Electron affinity and mean nearest-neighbour distance calculated for films that contain lead

The table contains 16 films that contain lead together with their electron affinity and mean nearest-neighbour distance, which were calculated with r2SCAN in the unnamed code.

| crystal | crystal structure | film | electron affinity (eV) | mean nearest-neighbour distance (Å) |
|---|---|---|---|---|
| ZnPbO2(010) | P2_1/m | 5.5 Å | 2.4 | 1.92 |
| RbPb2AsBr2(11-20) | P-6m2 | 4.3 Å | 2.9 | 2.96 |
| Pb2SeS(110) | P4mm | 15.3 Å | 3.5 | 2.83 |
| BaCu2PbO3(100) | – | 13 Å, Pb at the surface | 3.1 | 1.97 |
| SnPbSe2(11-20) | R-3m | 13.0 Å | 3.6 | 2.80 |
| Si9Pb(11-20) | R3m | 5.9 Å | 3.9 | 2.33 |
| Pb7SeS6(100) | C2/m | 8.6 Å | 3.8 | 2.73 |
| Pb7Se2S5(110) | C2/m | 8.2 Å | 3.5 | 2.74 |
| Sr3Hg2PbCl12(11-20) | – | 8 Å, Hg at the surface | 3.9 | 2.69 |
| MgSn2Pb2Se5(010) | Imm2 | 12.0 Å | 3.4 | 2.75 |
| Cd4PbS5(010) | C2/m | 7.8 Å | 4.0 | 2.55 |
| Sr3Ge2PbCl12(11-20) | – | 8 Å, Ge at the surface | 3.1 | 2.83 |
| Pb3Se2S(010) | Immm | 12.1 Å | 3.2 | 2.81 |
| Pb2TeSe(001) | C2/m | 14.5 Å | 3.4 | 2.99 |
| TlPbI3(110) | Cmcm | 4.4 Å | 4.4 | 3.17 |
| SnPb3O6(11-20) | R-3 | 11.9 Å | 4.3 | 2.11 |

Within this set of crystals, mean nearest-neighbour distance and electron affinity showed no clear connection.